# Table: minimum direct gap and effective electron mass of crystals that contain oxygen

Calculations with LDA in SIESTA 5.4.2 gave the minimum direct gap and effective electron mass listed here. The table holds 8 crystals that contain oxygen. The atomic positions and cells were first relaxed with HSE06. The mean atomic mass does not depend on the method. It follows from the formula.

| crystal | minimum direct gap (eV) | electron mass (mₑ) | mean atomic mass (u) |
|---|---|---|---|
| AlCdNO (Pmc2_1) | 1.554 | 0.2 | 42.3 |
| ZnGeO3 (R-3) | 2.724 | 0.2 | 37.2 |
| ZnAlNO (Pmc2_1) | 2.539 | 0.3 | 30.6 |
| MgAlNO (Pmc2_1) | 3.315 | 0.3 | 20.3 |
| KTaO3 (cubic perovskite) | 2.652 | 0.4 | 53.6 |
| Ba2SnO4 (I4/mmm) | 2.930 | 0.4 | 65.3 |
| SrSnO3 (Pnma) | 1.901 | 0.4 | 50.9 |
| AlHgNO (Pmma) | 2.294 | 0.6 | 64.4 |

Sorting by mean atomic mass gives no clear order in minimum direct gap. The two look unrelated in this set. MgAlNO has the largest minimum direct gap, at 3.315 eV. AlCdNO has the smallest, at 1.554 eV.